**Calculated formation energy and lattice parameter a of crystals of space group P3m1**

The table below gives the formation energy and lattice parameter a for 13 crystals of space group P3m1, all of them calculated with PBE+D3(BJ) in GPAW.

```json
[
  {"crystal": "Bi8Se3S", "formation energy (eV/atom)": -0.19, "a (Å)": 4.15},
  {"crystal": "Li4Ga4Se7S", "formation energy (eV/atom)": -0.55, "a (Å)": 3.74},
  {"crystal": "TaSbC2", "formation energy (eV/atom)": 0.61, "a (Å)": 3.42},
  {"crystal": "TiReTeS3", "formation energy (eV/atom)": -0.66, "a (Å)": 3.34},
  {"crystal": "TiTaSe2S2", "formation energy (eV/atom)": -1.07, "a (Å)": 3.37},
  {"crystal": "WMo3Se7S", "formation energy (eV/atom)": -0.69, "a (Å)": 3.26},
  {"crystal": "InCuBi2Se5", "formation energy (eV/atom)": -0.33, "a (Å)": 4.04},
  {"crystal": "Ge4TeSe3S4", "formation energy (eV/atom)": -0.23, "a (Å)": 3.50},
  {"crystal": "B2SbP", "formation energy (eV/atom)": 0.11, "a (Å)": 3.42},
  {"crystal": "Mg2AsBr", "formation energy (eV/atom)": -0.81, "a (Å)": 4.24},
  {"crystal": "Pt3Se5S", "formation energy (eV/atom)": -0.38, "a (Å)": 3.74},
  {"crystal": "VPBr", "formation energy (eV/atom)": -0.42, "a (Å)": 3.36},
  {"crystal": "V2Pt2Se7S", "formation energy (eV/atom)": -0.50, "a (Å)": 3.60}
]
```

Across this set, the formation energy does not follow the lattice parameter a in any clear way. At 0.61 eV/atom, the formation energy of TaSbC2 is the highest in the table. The lowest formation energy, −1.07 eV/atom, belongs to TiTaSe2S2.

Whether all of these crystals can be prepared is not addressed by calculations of this type, and several of them have so far been proposed only on paper.